**Crystals of space group P3m1: mean nearest-neighbour distance and formation energy**

The mean nearest-neighbour distance and formation energy below were calculated for 10 crystals of space group P3m1 with PBE+D3(BJ), using VASP. Mean atomic masses are fixed by the formulas and need no calculation.

```
crystal	mean atomic mass (u)	mean nearest-neighbour distance (Å)	formation energy (eV/atom)
Bi3Te2Se	160.2	3.037	-0.2340
AlGa3Sb4	90.4	2.654	-0.0817
InB5P2N4	23.9	1.749	0.0836
In4I3Cl	109.4	3.063	-0.6136
In2CdAg2S5	71.8	2.467	-0.2989
ReSeS	99.1	2.451	-0.2411
LiInBr4	73.6	2.762	-0.9992
Zr2W2Se5S3	86.8	2.549	-0.9238
TiNbMo2S8	49.1	2.419	-1.0953
Hf2Mo2Te3Se5	110.5	2.651	-0.6725
```

Of all entries, In4I3Cl has the largest mean nearest-neighbour distance (3.063 Å) and InB5P2N4 the smallest (1.749 Å). The mean atomic mass is mostly higher where the mean nearest-neighbour distance is larger. Compare LiInBr4 with ReSeS. With 2.762 Å, LiInBr4 has the larger mean nearest-neighbour distance (against 2.451 Å), yet its mean atomic mass of 73.6 u is lower than the 99.1 u of ReSeS.